Computed mean nearest-neighbour distance and density of crystals of three elements

The following 12 crystals of three elements were calculated with PET-OMAD-S in UPET, and the table reports their mean nearest-neighbour distance and density. Unlike the other columns, the mean atomic mass is obtained from the formula rather than from the calculations.

| crystal | structure | mean nearest-neighbour distance (Å) | density (g/cm³) | mean atomic mass (u) |
|---|---|---|---|---|
| HfMoN2 | Pnnm | 2.22 | 11.67 | 75.61 |
| WSiGe | Pm | 2.62 | 11.14 | 94.85 |
| Mg2AgAu | Heusler | 2.83 | 8.45 | 88.36 |
| ZnHg4Te5 | P1 | 2.74 | 7.54 | 150.57 |
| Al4Ni3Rh | Im-3m | 2.51 | 6.59 | 48.36 |
| BaTiO3 | cubic perovskite | 2.15 | 6.17 | 46.64 |
| TiCrC2 | R-3m | 2.06 | 5.75 | 30.97 |
| SrSnO2 | P2_1/m | 2.15 | 4.92 | 59.58 |
| GaAlN2 | Pca2_1 | 1.90 | 4.74 | 31.18 |
| Li3AsTe4 | I-42m | 2.64 | 4.26 | 75.77 |
| Ba3P2S8 | P-3m1 | 2.29 | 3.77 | 56.19 |
| Li3NbS4 | P-43m | 2.36 | 1.84 | 30.25 |

A higher mean atomic mass usually goes with a larger mean nearest-neighbour distance in this table. The trend does not hold for SrSnO2 and Li3NbS4. Although the mean atomic mass of SrSnO2 is higher (59.58 u compared with 30.25 u), its mean nearest-neighbour distance of 2.15 Å is smaller than the 2.36 Å of Li3NbS4. Of all entries, Mg2AgAu shows the largest mean nearest-neighbour distance (2.83 Å). At the other end stands GaAlN2, with 1.90 Å.